# Crystals of space group R3m and their computed density and band gap

This table covers 8 crystals of space group R3m. The columns give density and band gap, calculated with SCAN using VASP. No calculation was needed for the mean atomic mass. The formula gives it.

| crystal | mean atomic mass (u) | density (g/cm³) | band gap (eV) |
|---|---|---|---|
| AlBN2 | 16.45 | 3.344 | 3.747 |
| AlBP2 | 24.93 | 2.605 | 0.863 |
| AlBAs2 | 46.91 | 4.286 | 0.774 |
| Si2Ge3C3 | 38.76 | 4.659 | 0.207 |
| SiPbSb2 | 119.70 | 6.028 | 0.000 |
| Ti4MoCN4 | 35.55 | 6.082 | 0.000 |
| Ti4AlCN4 | 28.65 | 5.034 | 0.000 |
| AlBSb2 | 70.33 | 4.928 | 0.000 |

As a tendency, a larger band gap goes with a lower density. One exception involves AlBN2 and AlBP2. Of the two, AlBN2 has the larger band gap, 3.747 eV to 0.863 eV. Its density, at 3.344 g/cm³, is higher than the 2.605 g/cm³ of AlBP2. For the 4 crystals that contain boron, the mean band gap is 1.346 eV. For the rest it is 0.052 eV.